## Band gap and volume per atom of crystals that contain selenium

All values below are calculated results, not measurements: band gap and volume per atom of 7 crystals that contain selenium, obtained with r2SCAN using VASP.

<table>
<tr><th>crystal</th><th>band gap (eV)</th><th>volume per atom (Å³)</th></tr>
<tr><td>AgSe (zinc blende)</td><td>0.00</td><td>25.74</td></tr>
<tr><td>Al4TeSeS2 (Fmm2)</td><td>0.00</td><td>24.96</td></tr>
<tr><td>Hg2SeS (Pmmn)</td><td>0.00</td><td>22.49</td></tr>
<tr><td>LuAlGa2Se6 (R3)</td><td>0.77</td><td>22.89</td></tr>
<tr><td>ZrPtSn2Se8 (C2/m)</td><td>0.42</td><td>26.21</td></tr>
<tr><td>GaCuSe2 (P4/mmm)</td><td>0.00</td><td>18.27</td></tr>
<tr><td>Hg4TeSe2S (Cm)</td><td>0.00</td><td>30.13</td></tr>
</table>

There is no discernible trend of band gap with volume per atom among these entries. Hg2SeS and LuAlGa2Se6 have nearly the same volume per atom (22.49 Å³ and 22.89 Å³) but clearly different band gap (0.00 eV and 0.77 eV). Of all entries, Hg4TeSe2S has the largest volume per atom, at 30.13 Å³. GaCuSe2 has the smallest, at 18.27 Å³.